This section collects band gap and ionisation energy for 7 films with (110) faces. The values are results of PBE0@PBE calculations carried out with GPAW 26.7.0. The crystal structures used here had been relaxed beforehand with PBEsol.

```
crystal	crystal structure	film	band gap (eV)	ionisation energy (eV)
SiGeO4(110)	I4_1md	6.5 Å	5.6	10.24
ZrHfO4(110)	I4_1/a	5.4 Å	5.5	6.82
SiC(110)	zinc blende	9.2 Å, H-capped	3.6	6.08
GaN(110)	zinc blende	8.0 Å	3.5	7.01
AlAs(110)	–	8 Å, As at the surface	2.4	6.15
In2SbAs(110)	–	9 Å, Sb at the surface	1.9	5.12
AlGaInSb2P(110)	C222_1	5.7 Å	1.8	5.11
```

The band gap ranges from 1.8 eV for AlGaInSb2P(110) to 5.6 eV for SiGeO4(110). There is a general tendency for the band gap to be larger in crystals whose ionisation energy is higher. Not every pair follows the rule. For GaN(110) the ionisation energy is 7.01 eV and for ZrHfO4(110) it is 6.82 eV, yet the band gap of GaN(110) (3.5 eV) is smaller than that of ZrHfO4(110) (5.5 eV).